Computed distance to the site's neighbours and density of states near the Fermi level of selected point defects in crystals that contain tellurium

Below are the distance to the site's neighbours and density of states near the Fermi level of 6 point defects in crystals that contain tellurium. They were calculated, not measured. The method was PBEsol, and the program was GPAW 26.7.0.

```json
[
  {"crystal": "Hf2TeSe2S", "crystal structure": "–", "defect": "8.33% Nb, sheet", "mean distance to neighbours (Å)": 2.63, "DOS within 0.4 eV of the Fermi level (states/eV per atom)": 0.3},
  {"crystal": "TaTeF2", "crystal structure": "P4/mmm", "defect": "Sb-doped, cell of 32 atoms", "mean distance to neighbours (Å)": 2.69, "DOS within 0.4 eV of the Fermi level (states/eV per atom)": 0.5},
  {"crystal": "PdPtTe2", "crystal structure": "P2_1/m", "defect": "25% Ag", "mean distance to neighbours (Å)": 2.72, "DOS within 0.4 eV of the Fermi level (states/eV per atom)": 0.5},
  {"crystal": "WTe2", "crystal structure": "–", "defect": "4.17% Br, sheet", "mean distance to neighbours (Å)": 2.74, "DOS within 0.4 eV of the Fermi level (states/eV per atom)": 0.2},
  {"crystal": "LuTe", "crystal structure": "NiAs type", "defect": "25% I", "mean distance to neighbours (Å)": 3.12, "DOS within 0.4 eV of the Fermi level (states/eV per atom)": 0.6},
  {"crystal": "GaIn2Te2Se", "crystal structure": "P3m1", "defect": "25% Pb", "mean distance to neighbours (Å)": 3.20, "DOS within 0.4 eV of the Fermi level (states/eV per atom)": 0.4}
]
```

The distance to the site's neighbours and the density of states near the Fermi level show no clear relation in this table. The distance to the site's neighbours is almost equal for PdPtTe2 with 25% Ag and WTe2 with 4.17% Br, at 2.72 Å and 2.74 Å. The density of states near the Fermi level is not. It is 0.5 states/eV per atom for PdPtTe2 with 25% Ag and 0.2 states/eV per atom for WTe2 with 4.17% Br. The density of states near the Fermi level ranges from 0.2 states/eV per atom for WTe2 with 4.17% Br to 0.6 states/eV per atom for LuTe with 25% I.